Using VASP 6.6.1 with r2SCAN, the band gap, effective hole mass and formation energy were calculated for 9 crystals of space group I-42m that contain sulfur, and the table below gives the values.

\begin{tabular}{lrrr}
\hline
crystal & band gap (eV) & hole mass (mₑ) & formation energy (eV/atom) \\
\hline
Na2SrSiS4 & 3.56 & 1.25 & -1.4968 \\
MgZn2CdS4 & 2.62 & 0.49 & -1.0882 \\
GaCd2AgS4 & 1.43 & 0.55 & -0.7172 \\
CdAg2SiS4 & 1.40 & 0.97 & -0.5653 \\
NaAlHg2S4 & 1.33 & 0.65 & -0.8044 \\
GaCd2CuS4 & 0.98 & 0.68 & -0.7333 \\
MgAg2SnS4 & 0.97 & 0.47 & -0.6608 \\
GaCd2AuS4 & 0.77 & 0.41 & -0.6247 \\
GaInCu2S4 & 0.61 & 0.36 & -0.6818 \\
\hline
\end{tabular}

In most cases, a crystal with a larger band gap also has a larger effective hole mass. MgZn2CdS4 and GaCd2CuS4 run against this tendency: the band gap of MgZn2CdS4 is larger (2.62 eV against 0.98 eV), yet its effective hole mass is smaller (0.49 mₑ against 0.68 mₑ). Replacing one element by the next one down its group, as in GaCd2CuS4 0.98 eV, GaCd2AgS4 1.43 eV, GaCd2AuS4 0.77 eV, does not shift the band gap in one direction all the way.